Calculations with LAK in VASP 6.6.1 were carried out for 9 crystals that contain zinc, and the resulting band gaps are tabulated below. Before the values were computed, the structures were relaxed with PBE. The mean atomic mass is not a result of the calculations but follows directly from the chemical formula.

| crystal | structure | mean atomic mass (u) | band gap (eV) |
|---|---|---|---|
| ZnGeN2 | P3m1 | 41.5 | 0.000 |
| Zn2SnPb | Pm | 114.2 | 0.000 |
| Zn3Al2Pd3 | Pmm2 | 71.2 | 0.000 |
| ZnGa2Ir2 | I4/mmm | 117.9 | 0.000 |
| Cs2ZnSnBr6 | I4/m | 92.9 | 1.728 |
| MgZnO2 | R3m | 30.4 | 2.104 |
| ZnGeN2 | P2_1/c | 41.5 | 2.126 |
| MgHfZn3O6 | R3m | 45.0 | 2.362 |
| Mg3ZnO4 | R-3m | 25.3 | 4.089 |

A tendency can be seen in the table: where the band gap is larger, the mean atomic mass is usually lower. The trend does not hold for Cs2ZnSnBr6 and ZnGeN2 (P3m1): although Cs2ZnSnBr6 has the larger band gap of the two (1.728 eV against 0.000 eV), its mean atomic mass of 92.9 u is higher than the 41.5 u of ZnGeN2 (P3m1). The table may be divided into the 3 crystals that contain oxygen and the others. The mean band gap is 2.852 eV in the first group and 0.642 eV in the second.